Table of volume per atom and maximum zone-centre phonon frequency without LO shift for crystals of two elements

Here we collect calculated volume per atom and maximum zone-centre phonon frequency without LO shift for 16 crystals of two elements. The calculations used PW91 and were run in SIESTA 5.4.2.

| crystal | volume per atom (Å³) | max. phonon at Γ, no LO shift (cm⁻¹) |
|---|---|---|
| ZrB2 (P6/mmm) | 10.316 | 780 |
| SiC (wurtzite) | 10.642 | 826 |
| CoSi2 (fluorite) | 13.005 | 326 |
| ZrC (rock salt) | 13.109 | 423 |
| GaRu (CsCl type) | 14.034 | 199 |
| RuSi2 (fluorite) | 15.557 | 243 |
| TaP (WC type) | 15.998 | 358 |
| IrSn (NiAs type) | 20.063 | 171 |
| Si2Ge (P-3m1) | 21.800 | 486 |
| IrSn2 (fluorite) | 22.481 | 146 |
| GaAs (zinc blende) | 24.151 | 253 |
| CdS (zinc blende) | 25.617 | 234 |
| NaSn2 (I4/mmm) | 28.637 | 170 |
| ZnTe (wurtzite) | 29.185 | 188 |
| CdSe (zinc blende) | 29.242 | 164 |
| GaSb (wurtzite) | 30.293 | 214 |

The volume per atom and the maximum zone-centre phonon frequency without LO shift tend to move in opposite directions here: a larger volume per atom usually comes with a lower maximum zone-centre phonon frequency without LO shift. GaSb and IrSn2 go against this trend. GaSb has the larger volume per atom of the two (30.293 Å³ against 22.481 Å³), yet its maximum zone-centre phonon frequency without LO shift (214 cm⁻¹) is higher than that of IrSn2 (146 cm⁻¹).

The same kind of deviation appears when Si2Ge is compared with GaRu. The volume per atom is larger for Si2Ge than for GaRu, at 21.800 Å³ and 14.034 Å³ respectively, whereas the maximum zone-centre phonon frequency without LO shift is higher for Si2Ge than for GaRu, at 486 cm⁻¹ against 199 cm⁻¹. The volume per atom is largest for GaSb (30.293 Å³) and smallest for ZrB2 (10.316 Å³). The mean volume per atom is 15.251 Å³ for the 4 crystals that contain silicon and 21.927 Å³ for all others.